For 9 point defects in crystals that contain gallium, we calculated the density of states near the Fermi level and defect formation energy with LDA, using GPAW, and collect the results in the following table.

| crystal | crystal structure | defect | DOS within 0.4 eV of the Fermi level (states/eV per atom) | defect formation energy (eV) |
|---|---|---|---|---|
| YTi2Ga4 | I4/mmm | Ga vacancy, cell of 27 atoms | 0.831 | 2.35 |
| Hf3Nb2Ga3 | P6_3/mcm | Nb-on-Ga antisite, cell of 32 atoms | 0.578 | 1.91 |
| Nb2GaC | P6_3/mmc | Ga vacancy, cell of 31 atoms | 0.429 | 2.91 |
| GaInTe2 | R-3m | Ga vacancy, cell of 27 atoms | 0.354 | 0.24 |
| GaAuTe2 | P3m1 | Ga interstitial, cell of 37 atoms | 0.314 | 0.15 |
| Ga2Cu | P4/mmm | Ga vacancy, cell of 23 atoms | 0.300 | 1.05 |
| Ga2InSbAs2 | P3m1 | In-on-As antisite (next to 3 Ga and 1 In), cell of 24 atoms | 0.225 | 1.64 |
| Ga2BiAs | R3m | Ga interstitial, cell of 29 atoms | 0.148 | 1.34 |
| GaInSb2 | P3m1 | In-on-Ga antisite, cell of 36 atoms | 0.055 | −0.01 |

Looking down the table, one sees that the defect formation energy mostly follows the density of states near the Fermi level: crystals with a higher density of states near the Fermi level usually have a higher defect formation energy. A comparison of the Ga vacancy in GaInTe2 with the In-on-As antisite in Ga2InSbAs2 runs against this tendency: the Ga vacancy in GaInTe2 has a higher density of states near the Fermi level (0.354 states/eV per atom against 0.225 states/eV per atom), and yet its defect formation energy, 0.24 eV, is lower than the 1.64 eV of the In-on-As antisite in Ga2InSbAs2. Of all entries, the Ga vacancy in Nb2GaC shows the highest defect formation energy, at 2.91 eV, while the In-on-Ga antisite in GaInSb2 shows the lowest defect formation energy, at −0.01 eV.

The energies listed are for neutral defects, where atoms are exchanged with the pure elements.